Computed elastic constant C11 and longitudinal speed of sound for a set of crystals that contain zirconium

Calculated values (EAM, LAMMPS) of the elastic constant C11 and longitudinal speed of sound are tabulated for 14 crystals that contain zirconium.

| crystal | structure | C11 (GPa) | longitudinal speed of sound (km/s) |
|---|---|---|---|
| MgZr3 | Cu3Au type | 128 | 5.23 |
| ZrCu | CsCl type | 134 | 4.55 |
| Zr2TiAl | P4/mmm | 137 | 4.76 |
| ZrAg5 | F-43m | 145 | 4.04 |
| Zr2CuPt | P4/mmm | 149 | 4.23 |
| Zr3Al3NiCu2 | P-62m | 149 | 5.16 |
| MgZr2Ti | P4/mmm | 168 | 5.40 |
| ZrNi3 | Cu3Au type | 178 | 4.90 |
| ZrCo2 | cubic Laves | 228 | 5.45 |
| ZrPd5 | F-43m | 231 | 4.87 |
| Zr2Co3Ni | R-3m | 254 | 5.41 |
| Zr2FePd3 | R-3m | 305 | 5.52 |
| ZrFe2 | cubic Laves | 329 | 6.48 |
| ZrMo2 | cubic Laves | 348 | 6.33 |

The longitudinal speed of sound ranges from 4.04 km/s for ZrAg5 to 6.48 km/s for ZrFe2. A higher elastic constant C11 tends to go with a higher longitudinal speed of sound, though not in every case.

An exception is Zr2CuPt: its elastic constant C11 is higher than that of MgZr3 (149 GPa against 128 GPa), yet its longitudinal speed of sound is lower (4.23 km/s against 5.23 km/s). A further exception is found for ZrPd5 and MgZr2Ti: ZrPd5 has the higher elastic constant C11 (231 GPa against 168 GPa), yet its longitudinal speed of sound is lower than that of MgZr2Ti (4.87 km/s against 5.40 km/s).